### Calculated band gap and electron affinity of films with (100) faces

Calculations with PBE, performed in VASP, provide the band gap and electron affinity of 11 films with (100) faces, which are shown in the table. Structural relaxation was done separately, with PBEsol, before the properties were calculated.

```
crystal,crystal structure,film,band gap (eV),electron affinity (eV)
RbGeCl3(100),P2_1/m,21.9 Å,3.7,2.05
LiBeAs(100),P4/nmm,7.5 Å,1.3,2.77
AlH3(100),Pnnm,8.1 Å,2.6,2.90
Al2GaInN4(100),I-4,4.6 Å,0.9,3.44
Si2Ge3Sn(100),I-4m2,"6.1 Å, H-capped",1.0,3.44
SiGe(100),I-4m2,"7.8 Å, H-capped",1.1,3.45
Si3Ge(100),Fmm2,"9.7 Å, H-capped",1.0,3.68
ZrO2(100),P2_1/c,5.1 Å,3.4,3.93
GaIn2As3(100),I-4m2,8.4 Å,0.9,3.98
Ga2O3(100),C2/m,6.0 Å,2.3,4.78
HfMoO5(100),Pmn2_1,9.6 Å,1.5,5.45
```

- Among the crystals in the table, HfMoO5(100) has the largest electron affinity, at 5.45 eV, and RbGeCl3(100) the smallest, at 2.05 eV.
- In this table, the electron affinity and the band gap show no clear relation to each other.
- Although ZrO2(100) and GaIn2As3(100) are almost equal in electron affinity, at 3.93 eV and 3.98 eV, their band gap differs markedly: 3.4 eV against 0.9 eV.